Overview of minimum direct gaps in crystals that contain gallium

For 8 crystals that contain gallium, the minimum direct gaps were calculated with HSE03 in VASP 6.6.1. The results are given below. The crystal structures were relaxed with r2SCAN before these calculations. Mean atomic masses are taken from the chemical formulas, not from the calculations.

```
crystal,mean atomic mass (u),minimum direct gap (eV)
Al3Ga2Sb4As (Imm2),78,1.061
NaGaSe2 (R-3m),63,1.526
ScGaO3 (Cm),33,4.425
Ga2TeS2 (I4_1md),66,2.963
Ga2InAs3 (Imm2),80,0.728
Ga2B3AsN4 (Imm2),30,1.210
Ga3Sb2As (I-4m2),88,0.537
Ga3SbAs2 (P3m1),80,0.173
```

Across the table, ScGaO3 is at the top end of the minimum direct gap range with 4.425 eV, and Ga3SbAs2 is at the bottom end with 0.173 eV. In general, a higher mean atomic mass goes with a smaller minimum direct gap in this table. The tendency does not hold for Ga2TeS2 and Ga2B3AsN4. Although Ga2TeS2 has a higher mean atomic mass (66 u against 30 u), its minimum direct gap is larger (2.963 eV against 1.210 eV). Crystals that contain arsenic, 5 in total, average 0.742 eV in minimum direct gap, compared with 2.971 eV for the remaining ones.